The entries in the table are the Fermi velocity and degree of spin polarisation near the Fermi level of 7 crystals that contain palladium, computed with PBEsol in FLEUR. Before these calculations, the structures were relaxed with a different method, PBE. No calculation enters the mean atomic mass. It follows from the formula of each crystal.

| crystal | structure | mean atomic mass (u) | mean Fermi velocity (×10⁵ m/s) | degree of spin polarisation (%) |
|---|---|---|---|---|
| TiPdPt2 | P4mm | 136.1 | 3.93 | 1 |
| Fe2PdPt | Pmmm | 103.3 | 4.24 | 49 |
| VPd3 | Cu3Au type | 92.6 | 2.19 | 89 |
| MnFePd2 | I-4m2 | 80.9 | 3.25 | 58 |
| MnPd | P4/mmm | 80.7 | 5.93 | 37 |
| Co3Pd | P-6m2 | 70.8 | 2.94 | 69 |
| CoNi2Pd | R3m | 70.7 | 2.75 | 73 |

On the whole, the Fermi velocity is lower where the degree of spin polarisation near the Fermi level is higher. The trend does not hold for Fe2PdPt and TiPdPt2. With 49 %, Fe2PdPt has the higher degree of spin polarisation near the Fermi level (against 1 % for TiPdPt2), but its Fermi velocity is higher: 4.24 ×10⁵ m/s against 3.93 ×10⁵ m/s. The highest Fermi velocity in the table belongs to MnPd (5.93 ×10⁵ m/s), the lowest to VPd3 (2.19 ×10⁵ m/s).